Results for aluminium vacancies, maximum gap near the Fermi level and defect formation energy

Below you'll find maximum gap near the Fermi level and defect formation energy of 8 aluminium vacancies, as calculated with LDA in the unnamed plane-wave code.

```
crystal     crystal structure                                               defect  max. gap near the Fermi level (eV)  defect formation energy (eV)
AlInO3                    R3c                         Al vacancy, cell of 39 atoms                               2.605                        13.123
AlGaO3                    R3c                         Al vacancy, cell of 39 atoms                               4.009                        13.073
Al3GaO6                    R3           Al vacancy (site 3 of 3), cell of 39 atoms                               4.848                        12.924
AlGa2InO6                  R3                         Al vacancy, cell of 39 atoms                               2.728                        12.804
Sc3AlN4                  Cmmm                         Al vacancy, cell of 31 atoms                               0.339                         7.975
Al4C3                    R-3m           Al vacancy (site 2 of 2), cell of 27 atoms                               1.748                         4.725
Al2AsP                    R3m  Al vacancy (next to 3 As and 1 P), cell of 51 atoms                               0.946                         4.285
AlGaCu2Se4                I-4                         Al vacancy, cell of 39 atoms                               0.636                         3.156
```

For the Al vacancy in AlGaCu2Se4 the defect formation energy is 3.156 eV, the lowest in the set, whereas the Al vacancy in AlInO3 reaches 13.123 eV, the highest. Crystals with a larger maximum gap near the Fermi level mostly have a higher defect formation energy as well, though not in every case.

The Al vacancy in Al3GaO6 goes against this: its maximum gap near the Fermi level is larger than that of the Al vacancy in AlInO3 (4.848 eV against 2.605 eV), yet its defect formation energy is lower, 12.924 eV against 13.123 eV. The same thing happens with the Al vacancy in Al2AsP and the Al vacancy in Sc3AlN4. Although the Al vacancy in Al2AsP has a larger maximum gap near the Fermi level (0.946 eV vs. 0.339 eV), its defect formation energy is lower, with 4.285 eV for the Al vacancy in Al2AsP against 7.975 eV for the Al vacancy in Sc3AlN4. Defect energies are for the neutral state, taking the pure elements as the source and sink of atoms.